Below are 9 crystals that contain iridium with their maximum zone-centre phonon frequency without LO shift and Drude plasma energy, as calculated in VASP with PBEsol. Keep in mind that the mean atomic mass is worked out from the formula alone.

```
crystal   structure  max. phonon at Γ, no LO shift (cm⁻¹)  mean atomic mass (u)  Drude plasma energy (eV)
NaIrSi3        I4mm                                410.14                    60                     5.310
Ir2SiGe      P4/mmm                                396.77                   121                     6.377
LiGa2Ir     Heusler                                383.55                    85                     7.409
Al2CuIr        P3m1                                381.38                    77                     6.639
NbAlCoIr       P4mm                                353.03                    93                     5.558
AlIr      CsCl type                                294.33                   110                     4.354
CuIr           P3m1                                252.39                   128                     6.061
TaRhIr2      P4/mmm                                213.54                   167                     5.442
IrW            Pmma                                189.69                   188                     6.685
```

- In terms of Drude plasma energy, AlIr sits at the low end with 4.354 eV and LiGa2Ir at the high end with 7.409 eV.
- For these crystals, knowing the Drude plasma energy tells you little about the mean atomic mass.
- With a Drude plasma energy of 6.639 eV for Al2CuIr and 6.685 eV for IrW, the two are almost equal there, yet the mean atomic mass is 77 u against 188 u.